Listed below are the minimum direct gap and electron affinity of 7 films that contain selenium. None of the values is taken from experiment: each was calculated with RPBE, with GPAW used for the runs. Prior to these calculations, each crystal structure was relaxed with r2SCAN.

```
crystal         crystal structure    film  minimum direct gap (eV)  electron affinity (eV)
ZnHgSe2(11-20)               P3m1   4.1 Å                      2.2                    3.42
HfTiSe4(010)               P2_1/m   7.7 Å                      0.9                    5.02
SnPb2Se3(100)                Immm   8.5 Å                      1.0                    3.21
Hg2TeSe(11-20)                R3m   6.9 Å                      0.8                    4.14
Li2Se(110)           antifluorite  12.8 Å                      3.4                    1.54
PbSe(110)               rock salt   8.8 Å                      1.2                    3.33
HfSe2(001)                 P2_1/c   9.9 Å                      1.1                    4.14
```

The largest minimum direct gap in the table is found for Li2Se(110), at 3.4 eV, and the smallest minimum direct gap for Hg2TeSe(11-20), at 0.8 eV. Crystals with a larger minimum direct gap are generally found to have a smaller electron affinity, although the trend is not followed in every case. The trend does not hold for ZnHgSe2(11-20) and SnPb2Se3(100): although ZnHgSe2(11-20) has the larger minimum direct gap of the two (2.2 eV against 1.0 eV), its electron affinity of 3.42 eV is larger than the 3.21 eV of SnPb2Se3(100).